**Crystals of space group C2/m compared by minimum direct gaps**

Using VASP at the rev-vdW-DF2 level, we have calculated the minimum direct gaps of 11 crystals of space group C2/m, and the table below sets them side by side. The geometries entering these calculations come from a prior relaxation with PBE. Only the mean atomic mass stands apart from the calculated values, because it is determined by the formula.

```
crystal    minimum direct gap (eV)  mean atomic mass (u)
Bi4PBrO4                     0.391                101.08
Si2Sn                        0.579                 58.29
Sr2SnPbO6                    0.912                 59.71
NbCuO3                       1.155                 40.89
In2Ge2O7                     1.759                 44.26
RbKLa2Te4                    1.774                114.10
YAlN2                        2.007                 35.98
RbKLa2Se4                    2.360                 89.78
RbKLa2S4                     2.705                 66.33
Cs4TlF5                      4.574                 83.10
Cs4RbF5                      5.352                 71.21
```

In the table, Cs4RbF5 has the largest minimum direct gap and Bi4PBrO4 the smallest, with values of 5.352 eV and 0.391 eV respectively. In this table, the mean atomic mass and the minimum direct gap show no clear relation to each other. Averaging over the 4 crystals that contain oxygen, we obtain a minimum direct gap of 1.054 eV, whereas the rest of the table gives 2.764 eV.